Calculated minimum direct gaps across crystals that contain tin

Below are calculated minimum direct gaps for 10 crystals that contain tin. The calculations used PBE and ran in VASP 6.6.1. The mean atomic mass is simply worked out from the chemical formula, not from the calculations.

\begin{tabular}{lrrr}
\hline
crystal & structure & mean atomic mass (u) & minimum direct gap (eV) \\
\hline
SrZr2SnO6 & Amm2 & 48.48 & 3.4 \\
ZrSnO4 & Pnc2 & 45.66 & 2.9 \\
SnSiO4 & I4\_1/a & 35.13 & 1.8 \\
SiSnS4 & Fmm2 & 45.84 & 1.8 \\
HfSi2SnO8 & Pmmm & 40.11 & 1.7 \\
CdSnTeS & R3m & 97.69 & 1.3 \\
ZnSnO2 & I4mm & 54.02 & 1.2 \\
WSnS4 & I-4 & 71.80 & 0.9 \\
PtSnSe & P2\_13 & 130.92 & 0.7 \\
SnSe2 & P6\_222 & 92.22 & 0.2 \\
\hline
\end{tabular}

SrZr2SnO6 has the largest minimum direct gap in the table, at 3.4 eV. SnSe2 has the smallest, at 0.2 eV. In most cases, the crystal with the higher mean atomic mass has the smaller minimum direct gap. Not every crystal fits. SrZr2SnO6 has a higher mean atomic mass than HfSi2SnO8, 48.48 u against 40.11 u. Yet its minimum direct gap is larger, 3.4 eV against 1.7 eV. Likewise, compare CdSnTeS with WSnS4. The mean atomic mass is 97.69 u for CdSnTeS and 71.80 u for WSnS4. The minimum direct gap is 1.3 eV for CdSnTeS and 0.9 eV for WSnS4. Here the crystal with the higher mean atomic mass has the minimum direct gap that is larger. On average, the minimum direct gap is 2.2 eV for the 5 crystals that contain oxygen, and 1.0 eV for the others. One caution applies. Some of these crystals exist only on paper, and calculations like these do not reveal which ones can be made.